Here are 11 crystals of the CsCl type with their lattice parameter a and density. The values were calculated with SevenNet-0, using SevenNet. Only the mean atomic mass is not a calculated value here. It is taken from the formula of each crystal.

\begin{tabular}{lrrr}
\hline
crystal & a (Å) & density (g/cm³) & mean atomic mass (u) \\
\hline
HfOs & 3.2602 & 17.669 & 184.36 \\
YHg & 3.7349 & 9.227 & 144.75 \\
TiOs & 3.0980 & 13.297 & 119.05 \\
HfPt & 3.3279 & 16.832 & 186.79 \\
MgMn & 3.2511 & 3.829 & 39.62 \\
AlGa & 3.2773 & 4.562 & 48.35 \\
CoPd & 2.9989 & 10.181 & 82.68 \\
TaW & 3.2452 & 17.724 & 182.39 \\
MgIn & 3.6210 & 4.866 & 69.56 \\
NiCu & 2.8305 & 8.951 & 61.12 \\
MnPd & 3.1278 & 8.756 & 80.68 \\
\hline
\end{tabular}

Of the crystals in the table, YHg has the largest lattice parameter a (3.7349 Å) and NiCu the smallest lattice parameter a (2.8305 Å). In this table the mean atomic mass and the lattice parameter a show no clear relation to each other.